### Longitudinal speed of sound and shear modulus of crystals of three elements

Below are 19 crystals of three elements. For each one the longitudinal speed of sound and shear modulus were calculated with SevenNet-0, using SevenNet.

| crystal | structure | longitudinal speed of sound (km/s) | shear modulus (GPa) |
|---|---|---|---|
| ErHgSn | half-Heusler | 2.618 | 5 |
| Na5Br4F | I4/mmm | 3.596 | 10 |
| MnCdS2 | I-42d | 4.300 | 16 |
| In4As3P | Amm2 | 3.672 | 19 |
| Zn2SnF6 | P-62m | 4.528 | 20 |
| FeCo2Pb | Heusler | 4.140 | 23 |
| GaInP2 | P-4m2 | 4.863 | 28 |
| Rb2Sn2O5 | P4/mmm | 4.887 | 38 |
| InCoCu | P3m1 | 4.671 | 40 |
| Ga4PN3 | P-43m | 5.269 | 41 |
| NaBiO3 | R3c | 4.744 | 48 |
| MgCuO3 | R-3 | 6.657 | 48 |
| WSiGe | P4/mmm | 4.718 | 49 |
| GdGa3O6 | C2/m | 5.667 | 53 |
| CoRuSi2 | P2_1 | 5.979 | 55 |
| YCrO3 | R3c | 6.404 | 64 |
| Nb6CN2 | P312 | 6.774 | 70 |
| AlInO3 | R3m | 7.086 | 77 |
| MnFeNi | Cm | 7.038 | 108 |

Sort the crystals by longitudinal speed of sound. The shear modulus then mostly grows as well. So a higher longitudinal speed of sound tends to mean a higher shear modulus. Rb2Sn2O5 has a higher longitudinal speed of sound than WSiGe (4.887 km/s against 4.718 km/s). Yet its shear modulus is lower: 38 GPa against 49 GPa. 3 crystals in the table contain tin. Their mean shear modulus is 21 GPa. The other crystals have a mean shear modulus of 47 GPa. Of all the crystals, MnFeNi has the highest shear modulus. It is 108 GPa. At the other end stands ErHgSn, with 5 GPa.